**Minimum optical phonon frequency, elastic constant C33, elastic constant C13 and elastic constant C12 for crystals of three elements**

Calculations with PET-MAD-S 1.6 in UPET supplied the minimum optical phonon frequency, elastic constant C33, elastic constant C13 and elastic constant C12 shown here for 9 crystals of three elements.

```
crystal,min. optical phonon at Γ (cm⁻¹),C33 (GPa),C13 (GPa),C12 (GPa)
MgZnTe2 (R3m),43.28,75,23.90,27
Al7CCl12 (R-3),-466.59,75,24.55,44
Al2SbP3 (P3m1),46.85,98,25.62,47
HgPbTe2 (R-3m),35.15,60,34.82,40
GeSn2C (P-4m2),85.08,123,61.38,48
TaAl6Cu (P4/mmm),57.70,173,70.14,85
ZrHf5N6 (P-62m),133.79,512,90.44,76
TaAlC2 (R-3m),173.19,535,111.54,122
GaBN2 (P3m1),266.93,701,121.47,176
```

At 266.93 cm⁻¹, the minimum optical phonon frequency of GaBN2 is the highest listed. Al7CCl12 sits at the other end with −466.59 cm⁻¹. Crystals with a higher elastic constant C33 mostly have a higher minimum optical phonon frequency as well, though not without exceptions. Al7CCl12 and HgPbTe2 run against this tendency: Al7CCl12 has the higher elastic constant C33 of the two (75 GPa against 60 GPa), yet its minimum optical phonon frequency is lower (−466.59 cm⁻¹ against 35.15 cm⁻¹). A negative phonon frequency in the table represents an imaginary frequency. This shows that the structure is not stable in its present form.